The table lists the net spin moment per atom and density of 17 crystals that contain oxygen, calculated with TM in VASP. The mean atomic mass is given by the composition alone and requires no calculation of the crystal.

```json
[
  {"crystal": "BiFeO3 (R3c)", "net moment per atom (μB)": 0.00, "mean atomic mass (u)": 63, "density (g/cm³)": 8.5},
  {"crystal": "TaRuPb2O6 (P4/mmm)", "net moment per atom (μB)": 0.10, "mean atomic mass (u)": 79, "density (g/cm³)": 10.1},
  {"crystal": "VCuO2 (P6_3/mmc)", "net moment per atom (μB)": 0.11, "mean atomic mass (u)": 37, "density (g/cm³)": 6.0},
  {"crystal": "Sr4WMoO8 (Cmmm)", "net moment per atom (μB)": 0.12, "mean atomic mass (u)": 54, "density (g/cm³)": 6.3},
  {"crystal": "Ca2VO4 (I4/mmm)", "net moment per atom (μB)": 0.13, "mean atomic mass (u)": 28, "density (g/cm³)": 3.9},
  {"crystal": "Sr2VO4 (I4/mmm)", "net moment per atom (μB)": 0.14, "mean atomic mass (u)": 41, "density (g/cm³)": 5.2},
  {"crystal": "VPb2O4 (I4/mmm)", "net moment per atom (μB)": 0.14, "mean atomic mass (u)": 76, "density (g/cm³)": 9.3},
  {"crystal": "VZnO3 (Cmcm)", "net moment per atom (μB)": 0.20, "mean atomic mass (u)": 33, "density (g/cm³)": 3.8},
  {"crystal": "Sr2TiRuO6 (Fm-3m)", "net moment per atom (μB)": 0.20, "mean atomic mass (u)": 42, "density (g/cm³)": 5.8},
  {"crystal": "MgVO3 (Cmcm)", "net moment per atom (μB)": 0.20, "mean atomic mass (u)": 25, "density (g/cm³)": 2.9},
  {"crystal": "MgV2ZnO6 (Amm2)", "net moment per atom (μB)": 0.20, "mean atomic mass (u)": 29, "density (g/cm³)": 3.4},
  {"crystal": "SrNi2O6 (P-31m)", "net moment per atom (μB)": 0.22, "mean atomic mass (u)": 33, "density (g/cm³)": 4.5},
  {"crystal": "SrMnSeO6 (P312)", "net moment per atom (μB)": 0.33, "mean atomic mass (u)": 35, "density (g/cm³)": 4.6},
  {"crystal": "Ba2FePbO6 (Fm-3m)", "net moment per atom (μB)": 0.34, "mean atomic mass (u)": 63, "density (g/cm³)": 7.5},
  {"crystal": "SrRuO3 (cubic perovskite)", "net moment per atom (μB)": 0.41, "mean atomic mass (u)": 47, "density (g/cm³)": 6.4},
  {"crystal": "SmCuO3 (cubic perovskite)", "net moment per atom (μB)": 0.98, "mean atomic mass (u)": 52, "density (g/cm³)": 8.0},
  {"crystal": "SmAuO3 (cubic perovskite)", "net moment per atom (μB)": 1.09, "mean atomic mass (u)": 79, "density (g/cm³)": 9.7}
]
```

The net spin moment per atom ranges from 0.00 μB for BiFeO3 to 1.09 μB for SmAuO3. In these crystals, the density and the net spin moment per atom do not appear to be related in any clear way.